This table holds calculated maximum shift of a host atom and outward shift of the neighbours for 11 point defects in crystals that contain manganese. The method is MACE-MPA-0, and the program is MACE.

```
crystal    crystal structure                                               defect  max. shift of a host atom (Å)  mean outward shift of neighbours (Å)
Sr2MnO4               I4/mmm                  Mn-on-Sr antisite, cell of 28 atoms                           0.73                                 −0.07
MnAl2Mo3                P4mm                         Mn vacancy, cell of 23 atoms                           0.06                                 −0.02
MnP2O6                 P-31m                          O vacancy, cell of 26 atoms                           0.14                                 −0.01
LuMnCoSi2              I-4m2                  Co-on-Lu antisite, cell of 25 atoms                           0.05                                 −0.01
Rb3Mn2Cl7             I4/mmm          Rb vacancy (12-fold site), cell of 23 atoms                           0.14                                  0.00
Mg3Mn2O5                C2/m  O vacancy (next to 2 Mg and 4 Mn), cell of 29 atoms                           0.10                                  0.04
MnCoF4                  Cmm2                  Mn-on-Co antisite, cell of 24 atoms                           0.05                                  0.04
MnSiO4                  Cmmm                         Mn vacancy, cell of 35 atoms                           0.12                                  0.06
ZrMnF6                 Fm-3m                         Mn vacancy, cell of 31 atoms                           0.09                                  0.09
Mn3Zn2O8              P6_3mc  O vacancy (next to 3 Mn and 1 Zn), cell of 25 atoms                           0.79                                  0.25
LaMnSi                P4/nmm                  La-on-Mn antisite, cell of 24 atoms                           0.43                                  0.42
```

The largest outward shift of the neighbours belongs to the La-on-Mn antisite in LaMnSi (0.42 Å), the smallest to the Mn-on-Sr antisite in Sr2MnO4 (−0.07 Å). No clear link between outward shift of the neighbours and maximum shift of a host atom appears here.